## Worked example: volume per atom, lattice parameter c and formation energy of crystals of space group P6_222 that contain aluminium

Using UPET 0.3.1 with PET-OMat-S, volume per atom, lattice parameter c and formation energy were computed for 6 crystals of space group P6_222 that contain aluminium, and these values make up the table below. Unlike the other columns, the mean atomic mass comes from the chemical formula, not from the calculations.

| crystal | mean atomic mass (u) | volume per atom (Å³) | c (Å) | formation energy (eV/atom) |
|---|---|---|---|---|
| Al2Si | 27.3 | 15.97 | 7.223 | 0.1627 |
| YAl2P | 43.5 | 20.46 | 8.509 | -0.3306 |
| NbAl2 | 49.0 | 16.96 | 6.980 | -0.1513 |
| LaAl2P | 56.0 | 21.82 | 8.036 | -0.4319 |
| Al2Sn | 57.6 | 21.34 | 7.876 | 0.1646 |
| TaAl2 | 78.3 | 16.81 | 6.951 | -0.0835 |

As a rule, though not without exceptions, a larger volume per atom goes together with a larger lattice parameter c in this table. Compare NbAl2 with Al2Si. With 16.96 Å³ against 15.97 Å³, NbAl2 has the larger volume per atom, and still its lattice parameter c is smaller: 6.980 Å against 7.223 Å. The lattice parameter c ranges from 6.951 Å for TaAl2 up to 8.509 Å for YAl2P.